For 12 films with (010) faces that contain molybdenum I calculated work function, surface energy and mean nearest-neighbour distance with PBEsol. The runs were done in Quantum ESPRESSO, and the results are in the table.

| crystal | crystal structure | film | work function (eV) | surface energy (J/m²) | mean nearest-neighbour distance (Å) |
|---|---|---|---|---|---|
| Ta2W2Mo(010) | Cm | 6.7 Å | 4.845 | 3.28 | 2.701 |
| W2Mo(010) | Fmmm | 11.1 Å | 4.775 | 3.41 | 2.667 |
| W3Mo2(010) | Fmmm | 8.9 Å | 4.854 | 3.37 | 2.660 |
| WMo4(010) | Fmmm | 8.9 Å | 4.750 | 3.19 | 2.649 |
| Ta2WMo2(010) | Fmmm | 4.6 Å | 4.670 | 3.01 | 2.607 |
| NbWMo2(010) | Cmmm | 4.5 Å | 4.574 | 3.01 | 2.562 |
| W3MoSi8(010) | Immm | 11.7 Å | 4.516 | 2.78 | 2.551 |
| Mo2Si3Ge(010) | Amm2 | 4.6 Å | 4.313 | 2.22 | 2.516 |
| ZrMoP2(010) | Imm2 | 6.8 Å | 4.560 | 2.13 | 2.485 |
| MoP4(010) | C2/c | 11.1 Å | 3.918 | 2.22 | 2.239 |
| TiMo3N2(010) | Imm2 | 4.2 Å | 3.978 | 2.12 | 2.072 |
| Ti3MoCN(010) | Imm2 | 8.4 Å | 3.689 | 2.19 | 2.024 |

Work function ranges from 3.689 eV for Ti3MoCN(010) to 4.854 eV for W3Mo2(010). Crystals with a larger mean nearest-neighbour distance tend to have a larger work function as well, though not without exceptions. Ta2W2Mo(010) and W3Mo2(010) do not fit the tendency. The mean nearest-neighbour distance of Ta2W2Mo(010) is larger (2.701 Å against 2.660 Å), while its work function is smaller (4.845 eV against 4.854 eV). The 7 crystals that contain tungsten have a mean work function of 4.712 eV, the rest a mean of 4.092 eV.